We calculate minimum direct gaps for 13 crystals of four elements with TPSS, running VASP 6.6.1, and list the results below. We take structures that were relaxed beforehand with PBE, not with the method of these calculations. The column of mean atomic mass comes from the chemical formula alone.

```
crystal,structure,mean atomic mass (u),minimum direct gap (eV)
ZrTiGe4O12,C2,35,3.399
Y2ScAlN4,P4mm,38,0.275
Sc2ZrHfO7,Cmc2_1,43,3.265
KLaZr2O6,Pmma,46,3.551
Sr2ZrSnO6,I4/m,48,4.050
Cd4SiSnO8,P2/m,52,0.695
Ba2HfTiO6,Fm-3m,60,2.489
Sr2HfPbO6,P4/m,66,1.724
KHf2BiO6,Amm2,70,3.893
Ba2TaBiO6,Fm-3m,76,2.725
CsPbICl2,Pmmm,108,3.099
BeCdHgTe3,P3m1,117,0.552
CsPbIBr2,Pmmm,125,2.770
```

In this table the mean atomic mass and the minimum direct gap show no clear relation.